**Surface energy and mean nearest-neighbour distance of films with (100) faces that contain fluorine**

Here you will find 9 films with (100) faces that contain fluorine, each with its surface energy and mean nearest-neighbour distance as calculated in SevenNet 0.13.0 at the SevenNet-l3i5 level.

```json
[
  {"crystal": "AlFeF5(100)", "crystal structure": "Immm", "film": "3.6 Å", "surface energy (J/m²)": 0.43, "mean nearest-neighbour distance (Å)": 1.809},
  {"crystal": "MgZnF4(100)", "crystal structure": "Cmmm", "film": "13.4 Å", "surface energy (J/m²)": 0.45, "mean nearest-neighbour distance (Å)": 2.001},
  {"crystal": "CaCdF4(100)", "crystal structure": "C2/m", "film": "18.7 Å", "surface energy (J/m²)": 0.37, "mean nearest-neighbour distance (Å)": 2.366},
  {"crystal": "SrZnAsF(100)", "crystal structure": "P4/nmm", "film": "6.1 Å", "surface energy (J/m²)": 0.60, "mean nearest-neighbour distance (Å)": 2.454},
  {"crystal": "NaMgF3(100)", "crystal structure": "Pnma", "film": "8.2 Å", "surface energy (J/m²)": 0.60, "mean nearest-neighbour distance (Å)": 2.028},
  {"crystal": "BaClF(100)", "crystal structure": "P4/nmm", "film": "6.5 Å", "surface energy (J/m²)": 0.39, "mean nearest-neighbour distance (Å)": 2.768},
  {"crystal": "Cd2SnF6(100)", "crystal structure": "I4/mmm", "film": "5.9 Å", "surface energy (J/m²)": 0.37, "mean nearest-neighbour distance (Å)": 2.317},
  {"crystal": "CrCuF4(100)", "crystal structure": "Cmmm", "film": "13.5 Å", "surface energy (J/m²)": 0.57, "mean nearest-neighbour distance (Å)": 1.984},
  {"crystal": "ZnPbPF(100)", "crystal structure": "P4/nmm", "film": "7.9 Å", "surface energy (J/m²)": 0.30, "mean nearest-neighbour distance (Å)": 2.341}
]
```

MgZnF4(100) and NaMgF3(100) have nearly the same mean nearest-neighbour distance (2.001 Å and 2.028 Å) but clearly different surface energies (0.45 J/m² and 0.60 J/m²). The mean nearest-neighbour distance and the surface energy vary largely independently of each other across the table.